### Computed density of states near the Fermi level and work function of films that contain sulfur

The following table holds the density of states near the Fermi level and work function of 10 films that contain sulfur. All values come from calculations with r2SCAN+rVV10 in VASP. Before these calculations, we relax the crystal structures with PBEsol.

| crystal | crystal structure | film | DOS within 0.2 eV of the Fermi level (states/eV per atom) | work function (eV) |
|---|---|---|---|---|
| TlNi2SeS(101) | – | 7 Å, Se at the surface | 0.921 | 4.516 |
| TaSnS2(11-20) | P6_3/mmc | 4.9 Å | 0.361 | 4.523 |
| Cr3Te2S(10-10) | – | 10 Å, S at the surface | 0.333 | 4.651 |
| ReMoTe2S2(110) | Imm2 | 5.0 Å | 0.482 | 4.806 |
| NbPS(001) | Immm | 17.9 Å | 0.392 | 5.196 |
| V4GaS8(001) | F-43m | 14.3 Å | 0.565 | 5.309 |
| CuS2(001) | Pa-3 | 11.4 Å | 0.440 | 5.312 |
| Ni3S2(0001) | R32 | 9.3 Å | 0.790 | 5.379 |
| Ru2SO3(100) | – | 9 Å, S at the surface | 0.586 | 5.648 |
| Cr5S4O6(001) | – | 7 Å, S at the surface | 0.285 | 5.779 |

In this table the work function and the density of states near the Fermi level show no clear relation. TlNi2SeS(101) and TaSnS2(11-20) have nearly the same work function (4.516 eV and 4.523 eV), but clearly different values of the density of states near the Fermi level (0.921 states/eV per atom and 0.361 states/eV per atom). Among the crystals, TlNi2SeS(101) reaches the highest density of states near the Fermi level with 0.921 states/eV per atom, while Cr5S4O6(001) shows the lowest density of states near the Fermi level with 0.285 states/eV per atom.